Crystals with the rock-salt structure: elastic constant C44, transverse speed of sound and volume per atom

The table below lists elastic constant C44, transverse speed of sound and volume per atom for 7 crystals with the rock-salt structure, calculated with revTPSS in VASP.

```
crystal  C44 (GPa)  transverse speed of sound (km/s)  volume per atom (Å³)
CsF            7.3                               1.5                  27.6
PbSe          15.8                               1.9                  29.0
ScBi          20.2                               2.0                  26.6
PbTe          13.4                               1.8                  34.2
InN          114.7                               3.5                  12.8
PbS           17.7                               2.0                  26.3
RbF           10.2                               1.9                  23.0
```

PbTe has the largest volume per atom, 34.2 Å³, and InN the smallest, 12.8 Å³. Crystals with a higher transverse speed of sound mostly have a smaller volume per atom. ScBi and RbF run against this tendency. ScBi has the higher transverse speed of sound, 2.0 km/s against 1.9 km/s, yet its volume per atom is larger: 26.6 Å³ against 23.0 Å³. Down the group, volume per atom rises at each step: PbS 26.3 Å³, PbSe 29.0 Å³, PbTe 34.2 Å³.